**Computed values of formation energy and volume per atom for crystals of space group Immm that contain boron**

Calculations with SevenNet-l3i5, run in SevenNet, provide the formation energy and volume per atom of the 6 crystals of space group Immm that contain boron listed below. Unlike the other columns, the mean atomic mass is determined by the formula alone and was not calculated.

| crystal | mean atomic mass (u) | formation energy (eV/atom) | volume per atom (Å³) |
|---|---|---|---|
| CrB4 | 19.0 | -0.33 | 7.434 |
| Fe2MoB4 | 35.8 | -0.42 | 8.325 |
| YCr2B6 | 28.6 | -0.59 | 9.203 |
| TaNbB4 | 52.8 | -0.68 | 9.316 |
| LaCr2B6 | 34.2 | -0.58 | 9.577 |
| NiMo2B2 | 54.4 | -0.52 | 10.422 |

A higher mean atomic mass is usually accompanied by a larger volume per atom in this table. Not every pair follows the trend. Fe2MoB4, whose mean atomic mass is higher than that of YCr2B6 (35.8 u versus 28.6 u), has a volume per atom of 8.325 Å³, which is smaller than the 9.203 Å³ found for YCr2B6.